For 9 crystals of two elements, the elastic constant C11 and density were calculated with MACE-MPA-0. The calculations were run in MACE, and the results are collected in the table below.

| crystal | C11 (GPa) | density (g/cm³) |
|---|---|---|
| SiSe2 (I-42d) | 42 | 3.74 |
| Li2Se (antifluorite) | 67 | 2.79 |
| SrGa2 (P6/mmm) | 100 | 4.82 |
| Zr3C (P6_322) | 160 | 6.30 |
| PtSi (CsCl type) | 176 | 12.80 |
| Zr3C2 (P6_3/mmc) | 326 | 6.22 |
| HfOs (CsCl type) | 386 | 17.76 |
| Ni2Rh7 (P-31m) | 456 | 11.34 |
| Ta2C (P-31m) | 456 | 14.91 |

A higher elastic constant C11 usually goes together with a higher density in this table. The tendency does not hold for Ni2Rh7 and HfOs. Of the two, Ni2Rh7 has the higher elastic constant C11, at 456 GPa compared with 386 GPa. Its density, however, is lower: 11.34 g/cm³ compared with 17.76 g/cm³.